Comparing density and minimum direct gap across crystals of four elements

We used Quantum ESPRESSO with PBEsol to calculate the density and minimum direct gap of 12 crystals of four elements. The table shows what came out.

<table>
<tr><th>crystal</th><th>structure</th><th>density (g/cm³)</th><th>minimum direct gap (eV)</th></tr>
<tr><td>Cs2MgS2O6</td><td>R-3m</td><td>4.1</td><td>4.82</td></tr>
<tr><td>K2BaGeO4</td><td>I-4</td><td>3.7</td><td>2.98</td></tr>
<tr><td>Mg2TiGeO6</td><td>C2/m</td><td>4.7</td><td>2.46</td></tr>
<tr><td>Cs2ZrI3Cl3</td><td>R3m</td><td>4.1</td><td>2.05</td></tr>
<tr><td>CsHgAs3O6</td><td>R3</td><td>4.9</td><td>1.78</td></tr>
<tr><td>AlGa3AsP3</td><td>Cm</td><td>4.0</td><td>1.45</td></tr>
<tr><td>Zn2GeSnO6</td><td>R3</td><td>6.7</td><td>1.44</td></tr>
<tr><td>TiSi2SnO8</td><td>Pmmm</td><td>5.0</td><td>1.44</td></tr>
<tr><td>BaNbNO2</td><td>P4mm</td><td>6.5</td><td>1.18</td></tr>
<tr><td>YScAl2N4</td><td>R3m</td><td>4.8</td><td>1.18</td></tr>
<tr><td>LiHf2BiO6</td><td>Fm-3m</td><td>8.3</td><td>1.03</td></tr>
<tr><td>YCuSO</td><td>R3m</td><td>5.3</td><td>1.03</td></tr>
</table>

Of all the crystals in the table, LiHf2BiO6 has the highest density (8.3 g/cm³) and K2BaGeO4 the lowest (3.7 g/cm³). When we compare the density with the minimum direct gap, we see that a higher density usually comes with a smaller minimum direct gap. One case that goes against this is Mg2TiGeO6 compared with AlGa3AsP3. With a density of 4.7 g/cm³ against 4.0 g/cm³, Mg2TiGeO6 has the higher density, but its minimum direct gap of 2.46 eV is larger than the 1.45 eV of AlGa3AsP3.